The table lists the mean nearest-neighbour distance and density of 8 crystals that contain nitrogen, calculated with r2SCAN in the unnamed plane-wave code. Unlike the other columns, the mean atomic mass was derived from the formula.

\begin{tabular}{lrrr}
\hline
crystal & mean nearest-neighbour distance (Å) & density (g/cm³) & mean atomic mass (u) \\
\hline
Al2In3N5 (I-4m2) & 2.0348 & 5.8 & 46.8 \\
Zr3N4 (I-43d) & 2.0739 & 4.9 & 47.1 \\
TiMo3C2N2 (P-3m1) & 2.1609 & 8.0 & 48.5 \\
TiRu2MoN4 (P3m1) & 2.0387 & 8.3 & 50.2 \\
Sr6AlGaN6 (P-6) & 2.1612 & 4.4 & 50.5 \\
Zr2NbCN2 (Cm) & 2.1806 & 6.8 & 52.6 \\
HfTiCN (R-3m) & 2.2011 & 9.5 & 63.1 \\
HfTi2Ta3N6 (Pmm2) & 2.1622 & 11.9 & 75.1 \\
\hline
\end{tabular}

Crystals with a larger mean nearest-neighbour distance tend to have a higher mean atomic mass, although not without exception. Zr3N4 and TiRu2MoN4 do not follow this trend. Zr3N4 has the larger mean nearest-neighbour distance (2.0739 Å against 2.0387 Å), but its mean atomic mass is lower (47.1 u against 50.2 u). Of the crystals in the table, HfTiCN has the largest mean nearest-neighbour distance (2.2011 Å) and Al2In3N5 the smallest mean nearest-neighbour distance (2.0348 Å). TiMo3C2N2 and HfTi2Ta3N6 have nearly the same mean nearest-neighbour distance (2.1609 Å and 2.1622 Å) but clearly different values of mean atomic mass (48.5 u and 75.1 u).